Using the unnamed code with PBEsol, I obtained lattice parameter a, degree of spin polarisation near the Fermi level and Fermi velocity for 8 crystals with the half-Heusler structure. These are listed in the table.

```json
[
  {"crystal": "VPtSi", "a (Å)": 5.680, "degree of spin polarisation (%)": 59, "mean Fermi velocity (×10⁵ m/s)": 3.533},
  {"crystal": "NiMoSi", "a (Å)": 5.540, "degree of spin polarisation (%)": 19, "mean Fermi velocity (×10⁵ m/s)": 2.083},
  {"crystal": "HoNiSb", "a (Å)": 6.265, "degree of spin polarisation (%)": 91, "mean Fermi velocity (×10⁵ m/s)": 0.692},
  {"crystal": "DyPtBi", "a (Å)": 6.663, "degree of spin polarisation (%)": 94, "mean Fermi velocity (×10⁵ m/s)": 0.506},
  {"crystal": "MnRhSb", "a (Å)": 6.006, "degree of spin polarisation (%)": 23, "mean Fermi velocity (×10⁵ m/s)": 4.252},
  {"crystal": "DyNiSb", "a (Å)": 6.266, "degree of spin polarisation (%)": 96, "mean Fermi velocity (×10⁵ m/s)": 0.372},
  {"crystal": "MnPtSn", "a (Å)": 6.119, "degree of spin polarisation (%)": 20, "mean Fermi velocity (×10⁵ m/s)": 5.118},
  {"crystal": "MnPtSb", "a (Å)": 6.143, "degree of spin polarisation (%)": 84, "mean Fermi velocity (×10⁵ m/s)": 7.713}
]
```

Sorting by degree of spin polarisation near the Fermi level shows a tendency: the crystals with a higher degree of spin polarisation near the Fermi level mostly have a larger lattice parameter a. This does not hold for VPtSi and MnPtSn. Although VPtSi has the higher degree of spin polarisation near the Fermi level (59 % against 20 %), its lattice parameter a of 5.680 Å is smaller than that of MnPtSn, 6.119 Å. The largest value of degree of spin polarisation near the Fermi level in this set, 96 %, is that of DyNiSb. The smallest, 19 %, is that of NiMoSi.